**Calculated change in volume per atom, distance to the site's neighbours, gap between filled and empty levels and maximum atomic spin moment of chromium-doped crystals**

In the table that follows, 8 chromium-doped crystals are listed together with their change in volume per atom, distance to the site's neighbours, gap between filled and empty levels and maximum atomic spin moment. These values were not measured but calculated, with PBEsol in the unnamed plane-wave code.

| crystal | crystal structure | defect | change in volume (%) | mean distance to neighbours (Å) | gap between filled and empty levels (eV) | max. spin moment of an atom (μB) |
|---|---|---|---|---|---|---|
| SnO2 | P4_2/mnm | Cr-doped, cell of 24 atoms | -2.892 | 1.94 | 0.018 | 1.8 |
| GaCuSe2 | I-42d | Cr-doped, cell of 32 atoms | 1.363 | 2.48 | 0.000 | 3.7 |
| ZnS | P6_3mc | Cr-doped, cell of 36 atoms | 0.249 | 2.34 | 0.000 | 3.3 |
| ZnTe | wurtzite | Cr-doped, cell of 36 atoms | 0.249 | 2.65 | 0.000 | 3.6 |
| Ta2O5 | Cmmm | Cr-doped, cell of 28 atoms | -1.996 | 1.88 | 0.859 | 0.8 |
| Ca2VO3 | C2/m | Cr-doped, cell of 48 atoms | 0.370 | 2.20 | 0.231 | 3.1 |
| ZrSiO4 | I4_1/amd | Cr-doped, cell of 48 atoms | 0.963 | 1.74 | 1.026 | 1.5 |
| Al2O3 | R-3c | Cr-doped, cell of 40 atoms | 0.773 | 1.97 | 2.632 | 2.5 |

The largest maximum atomic spin moment in the table was that of Cr-doped GaCuSe2, 3.7 μB, and the smallest was that of Cr-doped Ta2O5, 0.8 μB. As a tendency, the distance to the site's neighbours increased along with the maximum atomic spin moment across the table. This did not hold for Cr-doped GaCuSe2 and Cr-doped ZnTe. The maximum atomic spin moment of Cr-doped GaCuSe2 was larger (3.7 μB against 3.6 μB), while its distance to the site's neighbours was smaller (2.48 Å against 2.65 Å).